The table below lists the net spin moment per atom, degree of spin polarisation near the Fermi level and formation energy of 6 crystals of four elements, all calculated with TPSS in VASP.

\begin{tabular}{lrrrr}
\hline
crystal & structure & net moment per atom (μB) & degree of spin polarisation (\%) & formation energy (eV/atom) \\
\hline
MnCoPdPt & P4mm & 1.39 & 5 & -0.0583 \\
MnFeCoPt & P4mm & 2.21 & 51 & -0.1359 \\
NbCoNiIr & Pmmm & 0.18 & 56 & -0.3269 \\
TaCoNiIr & Pmmm & 0.19 & 57 & -0.4252 \\
TiCoNiIr & Pmmm & 0.28 & 19 & -0.5047 \\
TiTaCN & P-6m2 & 0.06 & 0 & -0.8189 \\
\hline
\end{tabular}

Of the crystals listed, MnFeCoPt has the largest net spin moment per atom (2.21 μB) and TiTaCN the smallest (0.06 μB). The net spin moment per atom and the formation energy tend to rise together: a larger net spin moment per atom mostly goes with a higher formation energy. The trend does not hold for TiCoNiIr and NbCoNiIr. Although the net spin moment per atom of TiCoNiIr is larger (0.28 μB against 0.18 μB), its formation energy of -0.5047 eV/atom is lower than the -0.3269 eV/atom of NbCoNiIr. If we separate out the 3 crystals that contain nickel, their mean net spin moment per atom comes to 0.22 μB, compared with 1.22 μB for the rest.

Whether all of these crystals can be made is not something these calculations reveal, and some exist only on paper.